Crystals that contain nitrogen compared by density and formation energy

The density and formation energy listed here for 13 crystals that contain nitrogen are calculated values (PBEsol, VASP). The mean atomic mass follows directly from each formula and is not an output of the calculations.

```
crystal            density (g/cm³)  mean atomic mass (u)  formation energy (eV/atom)
Sc5VN6 (P-3m1)               4.689                  30.0                       -1.94
HfNb2N3 (C2/m)              10.392                  67.7                       -1.49
Mg4Si2GeSnN8 (P1)            4.052                  28.5                       -0.93
FeWN2 (P6_3/mmc)            11.953                  66.9                       -0.40
Ba3SbN (P6_3/mmc)            5.742                 109.6                       -0.96
YAlGa2N4 (P3m1)              5.123                  38.9                       -0.93
Al5In2N7 (I-4m2)             4.668                  33.0                       -1.03
Al4AsPN2 (Amm2)              3.313                  30.2                       -0.68
AlGaIn2N4 (P1)               6.039                  47.8                       -0.45
In2SbN (P3m1)                6.452                  91.4                        0.28
Hf6NbVN8 (P2/m)             12.642                  82.9                       -1.77
YSc2GaN4 (Cm)                5.473                  38.1                       -1.49
ZrHfTi4N6 (C2/m)             7.438                  45.4                       -1.92
```

In this table, a higher density usually comes with a higher mean atomic mass. The tendency fails for FeWN2 compared with Ba3SbN. Its density is higher (11.953 g/cm³ against 5.742 g/cm³), but its mean atomic mass is lower (66.9 u against 109.6 u). Although its atoms are heavier, Ba3SbN is less dense than FeWN2. The reason is the volume per atom, 31.680 Å³ for Ba3SbN against 9.298 Å³ for FeWN2, since density is mean atomic mass over volume per atom. The density ranges from 3.313 g/cm³ for Al4AsPN2 to 12.642 g/cm³ for Hf6NbVN8. Mean density: 10.157 g/cm³ for the 3 crystals that contain hafnium, 5.750 g/cm³ for the remaining ones.